### Calculated maximum atomic spin moment and volume per atom for crystals of space group I4mm

This table gives the maximum atomic spin moment and volume per atom of 8 crystals of space group I4mm. The values are results of calculations with PBE+U in VASP. The mean atomic mass in the table was not computed. It is fixed by the chemical formula.

| crystal | mean atomic mass (u) | max. spin moment of an atom (μB) | volume per atom (Å³) |
|---|---|---|---|
| Ba3MnRuO7 | 57 | 3.73 | 14.67 |
| Sr3CrMoO7 | 44 | 2.87 | 13.72 |
| Ca3MnRuO7 | 32 | 3.32 | 12.10 |
| Cs2V5O13 | 36 | 0.98 | 19.86 |
| K2V5O13 | 27 | 0.97 | 17.44 |
| Sr3VSnO7 | 45 | 0.98 | 13.96 |
| VTl6O5 | 113 | 0.97 | 27.38 |
| Sr3MnRuO7 | 44 | 3.47 | 13.19 |

The maximum atomic spin moment and the volume per atom tend to move in opposite directions. Where the maximum atomic spin moment is larger, the volume per atom is mostly smaller. Ba3MnRuO7 is an exception. Its maximum atomic spin moment is larger than that of Sr3CrMoO7 (3.73 μB against 2.87 μB). Yet its volume per atom, 14.67 Å³, is larger than that of Sr3CrMoO7, 13.72 Å³. Going down the group in the series Ca3MnRuO7 3.32 μB, Sr3MnRuO7 3.47 μB, Ba3MnRuO7 3.73 μB, the maximum atomic spin moment rises steadily.